Calculated volume per atom and minimum direct gap: crystals that contain calcium

Calculations with AM05 in SIESTA gave volume per atom and minimum direct gap for 9 crystals that contain calcium. The table collects the results. The mean atomic mass is taken from the formula, not from the calculations.

<table>
<tr><th>crystal</th><th>structure</th><th>mean atomic mass (u)</th><th>volume per atom (Å³)</th><th>minimum direct gap (eV)</th></tr>
<tr><td>Ca3MgF8</td><td>Cmmm</td><td>24.71</td><td>12.8</td><td>6.7</td></tr>
<tr><td>CaF2</td><td>fluorite</td><td>26.02</td><td>13.4</td><td>7.6</td></tr>
<tr><td>Ca3CdF8</td><td>Cmmm</td><td>32.05</td><td>13.5</td><td>5.3</td></tr>
<tr><td>Ca2TiSnO6</td><td>P4/mmm</td><td>34.27</td><td>12.4</td><td>2.5</td></tr>
<tr><td>CaCl2</td><td>fluorite</td><td>36.99</td><td>25.0</td><td>5.1</td></tr>
<tr><td>CaSnO3</td><td>R-3</td><td>41.36</td><td>13.7</td><td>3.1</td></tr>
<tr><td>CaSnN2</td><td>R-3m</td><td>46.70</td><td>19.2</td><td>0.9</td></tr>
<tr><td>BaCaSn2O6</td><td>P4/mmm</td><td>51.08</td><td>13.8</td><td>0.7</td></tr>
<tr><td>CaHfO3</td><td>cubic perovskite</td><td>53.31</td><td>13.5</td><td>3.9</td></tr>
</table>

The minimum direct gap is largest for CaF2 (7.6 eV). It is smallest for BaCaSn2O6 (0.7 eV). Where the minimum direct gap is larger, the mean atomic mass is usually lower. One exception is CaHfO3. Its minimum direct gap of 3.9 eV exceeds the 2.5 eV of Ca2TiSnO6. Its mean atomic mass, 53.31 u, is nevertheless higher than the 34.27 u of Ca2TiSnO6. Crystals that contain tin number 4. Their minimum direct gap averages 1.8 eV. The rest average 5.7 eV.